Listed here are 7 crystals of the CdI2 type with their c-axis Drude plasma energy, bulk modulus and lattice parameter c. I obtained every value from PBE+D3(BJ) calculations run in VASP.

```
crystal  c-axis Drude plasma energy (eV)  bulk modulus (GPa)  c (Å)
VSe2                                2.11                  41   5.99
ZrTe2                               2.17                  34   6.54
TiSe2                               2.17                  44   5.86
TaS2                                2.52                  53   5.79
NbS2                                2.92                  53   5.73
TaSe2                               3.02                  49   6.15
PdTe2                               5.62                  73   5.04
```

Crystals with a higher c-axis Drude plasma energy mostly have a higher bulk modulus as well. TaSe2 and TaS2 go against this: TaSe2 has the higher c-axis Drude plasma energy of the two (3.02 eV against 2.52 eV), yet its bulk modulus is lower (49 GPa against 53 GPa). The c-axis Drude plasma energy ranges from 2.11 eV for VSe2 to 5.62 eV for PdTe2.